# Table of volume per atom, net spin moment per atom, density and formation energy for crystals that contain ruthenium

This table holds volume per atom, net spin moment per atom, density and formation energy for 8 crystals that contain ruthenium, each obtained from PBEsol calculations run in the unnamed plane-wave code.

| crystal | volume per atom (Å³) | net moment per atom (μB) | density (g/cm³) | formation energy (eV/atom) |
|---|---|---|---|---|
| Fe6Ni3IrRu2 (Cmmm) | 11.62 | 1.3 | 10.78 | 0.13 |
| Pd2IrRuGe2 (P4/nmm) | 15.22 | 0.1 | 11.85 | −0.18 |
| SrCaRu2O6 (P4_2/mcm) | 11.57 | 0.3 | 6.11 | −1.86 |
| Mn2PtRuSb2 (Pmn2_1) | 16.94 | 1.1 | 10.61 | 0.03 |
| ZrRuPb2O6 (Amm2) | 13.32 | 0.1 | 8.76 | −1.73 |
| Ba2SrRuSe6 (R-3) | 27.80 | 0.2 | 5.60 | −1.06 |
| Sr2RuPbO6 (P4/mmm) | 13.77 | 0.2 | 6.99 | −1.71 |
| RuBiO3 (cubic perovskite) | 12.10 | 0.2 | 9.82 | −0.76 |

The density and the formation energy tend to increase together across the table. Compare ZrRuPb2O6 with Ba2SrRuSe6: density 8.76 g/cm³ and 5.60 g/cm³, formation energy −1.73 eV/atom and −1.06 eV/atom. Here the higher density comes with the lower formation energy. The formation energy ranges from −1.86 eV/atom for SrCaRu2O6 to 0.13 eV/atom for Fe6Ni3IrRu2.